# Calculated Poisson's ratio and formation energy of crystals that contain mercury

For this part of the work we calculated the Poisson's ratio and formation energy of 16 crystals that contain mercury, using PBEsol as implemented in VASP 6.6.1, and the results are collected in the table below.

```
crystal               Poisson's ratio  formation energy (eV/atom)
LiHgC12 (P6/mmm)                0.204                      -0.007
LiHgP (half-Heusler)            0.256                      -0.331
Zr3Hg (Pm-3n)                   0.264                      -0.267
Al2HgTe4 (P-42m)                0.290                      -0.325
HgTe (P3_121)                   0.296                      -0.062
Zn2HgTe2Se (I-4m2)              0.324                      -0.359
GaAgHg2Te4 (I-4)                0.345                      -0.182
InAgHg2Te4 (I-42m)              0.351                      -0.184
MgZn2HgS4 (P3m1)                0.352                      -0.775
ZnCdHgSe3 (P3m1)                0.356                      -0.448
CdHg2Te2Se (P3m1)               0.358                      -0.227
ZrHgS3 (R-3c)                   0.362                      -0.903
Cd3HgTe3S (Pm)                  0.362                      -0.326
Hg6Te3Se2S (P3m1)               0.363                      -0.145
Mg4HgS5 (R3m)                   0.365                      -1.162
Hg4TeSe3 (P-43m)                0.371                      -0.178
```

The Poisson's ratio ranges from 0.204 for LiHgC12 up to 0.371 for Hg4TeSe3. No consistent trend links the formation energy to the Poisson's ratio across these crystals.